### Values of minimum direct gap and formation energy for crystals that contain calcium

Calculations with PBE in GPAW 26.7.0 yield the minimum direct gap and formation energy of the 17 crystals that contain calcium in the table.

| crystal | structure | minimum direct gap (eV) | formation energy (eV/atom) |
|---|---|---|---|
| CaZnF4 | I4_1/a | 5.12 | -3.094 |
| BaCaHf2O6 | Imm2 | 4.10 | -3.280 |
| CaS | rock salt | 3.21 | -2.165 |
| Ba7CaZr8O24 | Pm-3m | 3.15 | -3.268 |
| BaCaTiSnO6 | I-4 | 2.73 | -2.598 |
| CaZr8Pb7O24 | Pm-3m | 2.50 | -2.527 |
| CaMgPI | R3m | 2.33 | -1.170 |
| Ca2HfTeO6 | C2/m | 2.33 | -2.499 |
| Ca2TiSiO6 | P4/mmm | 2.31 | -2.915 |
| CaZnPt2F12 | P-1 | 2.27 | -2.033 |
| NaCa2Nb3O10 | P4/mmm | 2.06 | -2.725 |
| Ca2NF | R-3m | 1.96 | -2.009 |
| Ca2HN | P-3m1 | 1.82 | -0.693 |
| Na5SrCaP3 | I-4m2 | 0.81 | -0.554 |
| Ca2Li2SbAs | P4mm | 0.80 | -0.707 |
| CaHgPbSe3 | P-6 | 0.67 | -0.501 |
| CaSc2CO2 | I4/mmm | 0.66 | -2.003 |

A larger minimum direct gap mostly goes with a lower formation energy. A counterexample is CaS, whose minimum direct gap of 3.21 eV is larger than the 2.31 eV of Ca2TiSiO6, while its formation energy, -2.165 eV/atom, is higher than the -2.915 eV/atom found for Ca2TiSiO6.